## Point defects in crystals that contain bismuth, calculated change in volume per atom, distance to the site's neighbours and substitution energy

The table lists change in volume per atom, distance to the site's neighbours and substitution energy for 9 point defects in crystals that contain bismuth. All values were calculated with PBEsol in the unnamed plane-wave code.

| crystal | crystal structure | defect | change in volume (%) | mean distance to neighbours (Å) | substitution energy (eV) |
|---|---|---|---|---|---|
| Sc2BiP | P6_3/mmc | As-doped, cell of 32 atoms | −1.25 | 2.820 | −0.8 |
| AlIn3BiAs3 | Amm2 | Se-doped, cell of 32 atoms | −1.23 | 2.686 | −1.4 |
| Th2Sn3Bi3 | R-3m | Al-doped, cell of 32 atoms | −0.66 | 3.338 | 0.4 |
| MoBi6O12 | R-3 | Ge-doped, cell of 57 atoms | −0.45 | 2.430 | 0.0 |
| Ag2BiO3 | Pc | Pd-doped, cell of 24 atoms | −0.14 | 1.994 | −0.8 |
| KBi2 | I4_1/amd | Rb-doped, +3.6% biaxial strain in the (001) plane, cell of 24 atoms | 0.30 | 4.025 | 0.0 |
| Co2CuBiO4 | C2/m | Pd-doped, cell of 32 atoms | 0.33 | 2.196 | −0.6 |
| SrBi2O6 | P-31m | S-doped, cell of 27 atoms | 3.12 | 2.527 | 2.0 |
| TiBi2O5 | Cmc2_1 | P-doped, cell of 32 atoms | 3.67 | 2.332 | 5.5 |

Of all crystals listed, P-doped TiBi2O5 has the highest substitution energy (5.5 eV) and Se-doped AlIn3BiAs3 the lowest (−1.4 eV). Where the change in volume per atom is larger, the substitution energy is mostly higher too. An exception: Pd-doped Co2CuBiO4 has a larger change in volume per atom than Al-doped Th2Sn3Bi3 (0.33 % against −0.66 %), yet its substitution energy of −0.6 eV is lower than the 0.4 eV of Al-doped Th2Sn3Bi3.

Each defect is neutral. Its energy assumes that atoms are exchanged with the pure elements.